**Computed density of states near the Fermi level, mean nearest-neighbour distance and formation energy: crystals that contain copper**

The density of states near the Fermi level, mean nearest-neighbour distance and formation energy of 8 crystals that contain copper in this table come from r2SCAN calculations in the unnamed plane-wave code.

```json
[
  {"crystal": "Ta3Co2Cu", "structure": "P4/mmm", "DOS within 0.2 eV of the Fermi level (states/eV per atom)": 0.937, "mean nearest-neighbour distance (Å)": 2.66, "formation energy (eV/atom)": 0.057},
  {"crystal": "Cu3W4", "structure": "P6/mmm", "DOS within 0.2 eV of the Fermi level (states/eV per atom)": 0.790, "mean nearest-neighbour distance (Å)": 2.49, "formation energy (eV/atom)": 0.323},
  {"crystal": "Nb3Cu2", "structure": "I4/mmm", "DOS within 0.2 eV of the Fermi level (states/eV per atom)": 0.586, "mean nearest-neighbour distance (Å)": 2.68, "formation energy (eV/atom)": 0.032},
  {"crystal": "Ni2Cu7", "structure": "P-31m", "DOS within 0.2 eV of the Fermi level (states/eV per atom)": 0.507, "mean nearest-neighbour distance (Å)": 2.50, "formation energy (eV/atom)": 0.019},
  {"crystal": "Cu3Sn2Bi3", "structure": "P4mm", "DOS within 0.2 eV of the Fermi level (states/eV per atom)": 0.457, "mean nearest-neighbour distance (Å)": 2.93, "formation energy (eV/atom)": 0.315},
  {"crystal": "InNiCu2", "structure": "F-43m", "DOS within 0.2 eV of the Fermi level (states/eV per atom)": 0.402, "mean nearest-neighbour distance (Å)": 2.59, "formation energy (eV/atom)": -0.009},
  {"crystal": "Cu2Ag3", "structure": "P4/nmm", "DOS within 0.2 eV of the Fermi level (states/eV per atom)": 0.269, "mean nearest-neighbour distance (Å)": 2.67, "formation energy (eV/atom)": 0.038},
  {"crystal": "YCu2Si2", "structure": "I4/mmm", "DOS within 0.2 eV of the Fermi level (states/eV per atom)": 0.223, "mean nearest-neighbour distance (Å)": 2.50, "formation energy (eV/atom)": -0.641}
]
```

No clear trend links the mean nearest-neighbour distance to the formation energy in these crystals.